Results for crystals that contain indium: density and maximum zone-centre phonon frequency without LO shift

The table below lists the density and maximum zone-centre phonon frequency without LO shift of 13 crystals that contain indium, calculated with SevenNet-0 in SevenNet. The mean atomic mass requires no calculation of the crystal, as it is fixed by the chemical formula.

| crystal | density (g/cm³) | mean atomic mass (u) | max. phonon at Γ, no LO shift (cm⁻¹) |
|---|---|---|---|
| InBN2 (P3m1) | 5.929 | 38 | 1066 |
| La2TiInO6 (P4/mmm) | 6.576 | 54 | 751 |
| ScIn2Cu3O6 (C2/m) | 5.596 | 47 | 656 |
| LaInCu2O4 (C2/m) | 5.663 | 56 | 648 |
| InAg5AsO6 (P312) | 7.569 | 63 | 541 |
| InN (wurtzite) | 6.652 | 64 | 532 |
| Sc2InN3 (I4/mmm) | 5.709 | 41 | 512 |
| Li2VInO4 (P2/m) | 4.815 | 30 | 507 |
| LiIn3Fe6Sb3 (P-6m2) | 7.966 | 81 | 283 |
| LiMn6In3Sb3 (P-6m2) | 7.514 | 80 | 281 |
| GaInSbP (Pmm2) | 4.998 | 84 | 274 |
| InNi3Sn3 (Cm) | 8.395 | 92 | 209 |
| In4Au (Ccce) | 8.520 | 131 | 108 |

Crystals with a higher mean atomic mass tend to have a lower maximum zone-centre phonon frequency without LO shift, although the relation is not strict. The tendency does not hold for La2TiInO6 and Li2VInO4: with 54 u the mean atomic mass of La2TiInO6 is higher than the 30 u of Li2VInO4, while the maximum zone-centre phonon frequency without LO shift of La2TiInO6, 751 cm⁻¹, is higher than that of Li2VInO4, 507 cm⁻¹. The maximum zone-centre phonon frequency without LO shift ranges from 108 cm⁻¹ for In4Au to 1066 cm⁻¹ for InBN2. Averaged over the 3 crystals that contain nitrogen, the maximum zone-centre phonon frequency without LO shift is 703 cm⁻¹. For the others, the average is 426 cm⁻¹.